**Films with (110) faces that contain cobalt, surface energy and mean nearest-neighbour distance from calculation**

For 13 films with (110) faces that contain cobalt, the surface energy and mean nearest-neighbour distance given below were calculated with SevenNet-0 using SevenNet.

```
crystal	crystal structure	film	surface energy (J/m²)	mean nearest-neighbour distance (Å)
CoNiSiGe(110)	Pmm2	6.8 Å	0.7	2.33
GaCo2Sn(110)	P4/mmm	4.3 Å	0.9	2.58
Co3Ru2Si5(110)	P4/mmm	4.1 Å	1.0	2.35
ZrCoBi(110)	half-Heusler	10.9 Å	1.1	2.63
TiAlCoCu(110)	P4mm	7.9 Å	1.4	2.47
CrFeCoGe(110)	F-43m	6.0 Å	1.8	2.37
CoMoSi(110)	half-Heusler	3.9 Å	1.9	2.19
FeCo(110)	CsCl type	8.0 Å	2.0	2.43
AlCo(110)	CsCl type	16.1 Å	2.0	2.44
CoNiPtRu(110)	P4mm	7.4 Å	2.1	2.49
Co(110)	fcc	11.0 Å	2.2	2.45
Co3Ir(110)	Cmc2_1	13.1 Å	2.2	2.47
AlFeCo2(110)	Heusler	6.0 Å	2.4	2.43
```

- AlFeCo2(110) has the highest surface energy in the table, at 2.4 J/m², and CoNiSiGe(110) the lowest, at 0.7 J/m².
- Here mean nearest-neighbour distance gives no clear indication of surface energy.
- Averaged over the 3 crystals that contain silicon, the surface energy is 1.2 J/m², compared with 1.8 J/m² for the rest.